Overview of band gaps in crystals of space group P2_1/c

For this table we calculated the band gaps of 14 crystals of space group P2_1/c, using HSE06@PBE as implemented in GPAW. Before these calculations, the crystal structures had been relaxed with PBE+D3(BJ). No calculation was needed for the mean atomic mass, because it is set by the formula of each crystal.

| crystal | mean atomic mass (u) | band gap (eV) |
|---|---|---|
| AlH3O3 | 11.14 | 7.46 |
| InH3O3 | 23.69 | 4.60 |
| SiS2 | 30.74 | 3.94 |
| P2S3 | 31.63 | 2.21 |
| AsPS3 | 40.42 | 2.48 |
| NaNbCl6 | 41.07 | 3.87 |
| As2S3 | 49.20 | 2.35 |
| ZrS2 | 51.78 | 1.58 |
| SbOF | 52.25 | 3.99 |
| Sn5O6 | 62.69 | 2.22 |
| As2Se3 | 77.35 | 1.57 |
| ZrSe2 | 83.06 | 1.14 |
| BiBr3 | 112.17 | 3.43 |
| LiAuI4 | 118.58 | 0.95 |

At the upper end of the band gap range is AlH3O3, with 7.46 eV. At the lower end is LiAuI4, with 0.95 eV. On the whole, mean atomic mass and band gap move in opposite directions here: a higher mean atomic mass usually comes with a smaller band gap. An example that goes the other way: the mean atomic mass of SbOF (52.25 u) is higher than that of P2S3 (31.63 u), and still SbOF has a larger band gap, 3.99 eV compared with 2.21 eV. BiBr3 and ZrS2 also go against the tendency: BiBr3 has the higher mean atomic mass of the two (112.17 u against 51.78 u), yet its band gap is larger (3.43 eV against 1.58 eV).